## Minimum direct gap and lattice parameter a for a set of crystals of space group I-42m

Here we collect calculated minimum direct gap and lattice parameter a for 12 crystals of space group I-42m. The calculations used PBE0 and were run in VASP.

```
crystal     minimum direct gap (eV)  a (Å)
NaAlCd2Te4                     2.61  6.759
AlCd2AgTe4                     2.36  6.471
In4GeSb2Se                     0.76  6.357
AlCd2CuTe4                     2.40  6.290
Cu2HgSnTe4                     1.01  6.265
Al4GeSb2Se                     1.97  5.954
Ga4GeSb2Se                     1.20  5.952
Mg2GaAgS4                      4.02  5.737
LiMg2GaS4                      5.07  5.638
Mg2InCuS4                      3.16  5.622
Mg2ScCuS4                      4.16  5.561
Mg2AlCuS4                      4.19  5.504
```

- The minimum direct gap and the lattice parameter a tend to move in opposite directions here: a larger minimum direct gap usually comes with a smaller lattice parameter a.
- The trend does not hold for NaAlCd2Te4 and Cu2HgSnTe4. The minimum direct gap is 2.61 eV for NaAlCd2Te4 and 1.01 eV for Cu2HgSnTe4, while the lattice parameter a is 6.759 Å and 6.265 Å respectively, so the lattice parameter a of NaAlCd2Te4 is larger.
- NaAlCd2Te4 has the largest lattice parameter a in the table (6.759 Å), and Mg2AlCuS4 the smallest (5.504 Å).
- The mean lattice parameter a is 5.612 Å for the 5 crystals that contain sulfur and 6.293 Å for all others.
- Take the series Al4GeSb2Se 5.954 Å, Ga4GeSb2Se 5.952 Å, In4GeSb2Se 6.357 Å. Only one element is exchanged, going down its group, yet the lattice parameter a goes up at some steps and down at others.